## Computed band gaps for crystals that contain magnesium

This memo covers 10 crystals that contain magnesium. Their band gaps come from PBE0@PBE calculations run in GPAW and are given in the table that follows. The structures used here were first relaxed with PBEsol. The tabulated values were then calculated on those fixed structures. Note for newcomers: the mean atomic mass column comes from the chemical formula, not from the calculations.

```
crystal      structure  band gap (eV)  mean atomic mass (u)
SrMgO2          P4/mmm           4.18                 35.98
MgZnSi2O6           Cm           6.39                 24.18
Mg2Cd4Te5Se       Pmm2           2.59                101.27
MgSiO3             R-3           8.62                 20.08
MgZn8CdO10        P3m1           2.49                 40.99
MgAlGaO4          Imma           6.44                 26.43
Mg2SnF6          P-62m           5.89                 31.26
MgZnSn2O6           R3           4.51                 42.31
Mg2GeSe2O2          Cm           2.35                 44.45
Na2MgGeO4         C2/m           5.28                 25.86
```

In most rows, a larger band gap is paired with a lower mean atomic mass. Treat this as a tendency, not a rule. Mg2Cd4Te5Se and MgZn8CdO10 go against this tendency. The band gap of Mg2Cd4Te5Se (2.59 eV) is larger than that of MgZn8CdO10 (2.49 eV), yet its mean atomic mass (101.27 u) is higher than the mean atomic mass of MgZn8CdO10 (40.99 u). The largest band gap in the table belongs to MgSiO3, and the smallest band gap belongs to Mg2GeSe2O2.